### Summary: distance to the site's neighbours, change in volume per atom and substitution energy of copper-doped crystals

I calculated the distance to the site's neighbours, change in volume per atom and substitution energy of 10 copper-doped crystals with PET-OMat-S, using UPET, and the values are collected below.

| crystal | crystal structure | defect | mean distance to neighbours (Å) | change in volume (%) | substitution energy (eV) |
|---|---|---|---|---|---|
| LuFe2 | cubic Laves | Cu-doped, cell of 24 atoms | 2.576 | 0.905 | 0.142 |
| Fe2CoNi3B6 | Amm2 | Cu-doped, cell of 24 atoms | 2.190 | 0.721 | 1.222 |
| Al6Co2Ni3Ir | I4/mmm | Cu-doped, cell of 24 atoms | 2.528 | 0.707 | 0.897 |
| Al4Ni3Rh | P4/mmm | Cu-doped, cell of 32 atoms | 2.522 | 0.573 | 0.820 |
| MgZnO2 | P3m1 | Cu-doped, cell of 32 atoms | 2.012 | -0.211 | 2.519 |
| Li6ZnO4 | P4_2/nmc | Cu-doped, cell of 44 atoms | 2.019 | -0.237 | 2.325 |
| ZnCdHgS3 | P3m1 | Cu-doped, +2% biaxial strain in the (0001) plane, cell of 24 atoms | 2.414 | -0.614 | 1.614 |
| PtIr | Pmmn | Cu-doped, cell of 32 atoms | 2.751 | -0.659 | -0.160 |
| Mn2CoIrGe2 | P-6m2 | Cu-doped, cell of 36 atoms | 2.636 | -0.892 | 0.506 |
| Al2CoAg | P4/mmm | Cu-doped, −3% biaxial strain in the (001) plane, cell of 32 atoms | 2.800 | -1.206 | -0.165 |

- Cu-doped MgZnO2 has the highest substitution energy in the table (2.519 eV), and Cu-doped Al2CoAg has the lowest substitution energy (-0.165 eV).
- In general, where the substitution energy is higher, the distance to the site's neighbours tends to be smaller.
- One exception is Cu-doped Al6Co2Ni3Ir: its substitution energy is higher than that of Cu-doped Al4Ni3Rh (0.897 eV against 0.820 eV), yet its distance to the site's neighbours is larger (2.528 Å against 2.522 Å).
- The 3 crystals that contain zinc have a mean substitution energy of 2.153 eV, the others one of 0.466 eV.